Calculated effective hole mass and minimum direct gap across crystals that contain tantalum

Using PBE in GPAW, we calculated the effective hole mass and minimum direct gap of 7 crystals that contain tantalum, and the results are listed below. Structure relaxation was done separately, with r2SCAN, ahead of the calculations reported here. The column for mean atomic mass is taken from the formula of each crystal, not from the calculations.

| crystal | hole mass (mₑ) | mean atomic mass (u) | minimum direct gap (eV) |
|---|---|---|---|
| TaPb2BiO6 (C2/m) | 0.48 | 90.03 | 2.15 |
| Ta2Pb3O8 (C2) | 1.31 | 85.50 | 3.21 |
| LaTaPb2O6 (C2/m) | 0.88 | 83.03 | 2.01 |
| YTaO4 (Cmmm) | 2.37 | 55.64 | 2.78 |
| Sr2ScTaO6 (P4/mmm) | 1.48 | 49.71 | 1.51 |
| ScTaO4 (Cmmm) | 2.14 | 48.32 | 2.64 |
| Y2TaNbO8 (P2) | 1.83 | 48.30 | 3.83 |

In most cases, the crystals with a higher mean atomic mass show a smaller effective hole mass. Counterexample: YTaO4, mean atomic mass 55.64 u, effective hole mass 2.37 mₑ, against Y2TaNbO8, mean atomic mass 48.30 u, effective hole mass 1.83 mₑ. The mean atomic mass is higher for YTaO4, the effective hole mass larger. At the top end of the effective hole mass range sits YTaO4 with 2.37 mₑ, and at the bottom end sits TaPb2BiO6 with 0.48 mₑ. Splitting the table, the 3 entries that contain lead come out at a mean effective hole mass of 0.89 mₑ, compared with 1.96 mₑ for the remainder.